# Crystals of space group P-43m that contain carbon: lattice parameter a and shear modulus

Each row gives one of 9 crystals of space group P-43m that contain carbon. The columns hold the lattice parameter a and shear modulus, as calculated with PET-MAD-S 1.6 in UPET 0.3.1.

```
crystal  a (Å)  shear modulus (GPa)
SiC7      3.80                  358
Si3SnC4   4.54                  157
MgBe7C4   4.49                  136
Si4GeC3   4.65                  130
Si7C      5.17                   67
Si4Ge3C   5.24                   66
Ge7C      5.40                   52
Ge3Sn4C   5.86                   31
Ti4GeC3   4.96                   20
```

Where the lattice parameter a is larger, the shear modulus is mostly lower. Si4Ge3C has a larger lattice parameter a than Ti4GeC3, at 5.24 Å against 4.96 Å. Yet its shear modulus is higher, at 66 GPa against 20 GPa. The shear modulus is highest for SiC7, with 358 GPa. It is lowest for Ti4GeC3, with 20 GPa.